Calculated values of net spin moment per atom, volume per atom and formation energy are reported here for 13 crystals of the CsCl type. They were obtained with VASP at the PBE level.

```
crystal  net moment per atom (μB)  volume per atom (Å³)  formation energy (eV/atom)
TiCo                        0.423                13.245                       -0.40
GdZn                        3.769                23.458                       -0.36
VRu                         0.296                13.536                       -0.22
HfMn                        0.357                15.856                       -0.16
TaCo                        0.873                14.585                       -0.12
CrSi                        0.647                12.002                       -0.05
FeRh                        2.113                13.584                       -0.03
NiPd                        0.518                13.290                        0.07
FeNi                        1.739                11.588                        0.08
CoPd                        1.124                13.500                        0.18
RuMo                        0.302                15.068                        0.34
LiMn                        0.000                14.551                        0.46
CoAg                        0.840                14.437                        0.55
```

- We find no consistent trend linking the net spin moment per atom to the volume per atom among the entries listed.
- VRu (13.536 Å³) and FeRh (13.584 Å³) differ little in volume per atom. Their net spin moments per atom, 0.296 μB and 2.113 μB, are however clearly distinct.
- The volume per atom ranges from 11.588 Å³ for FeNi to 23.458 Å³ for GdZn.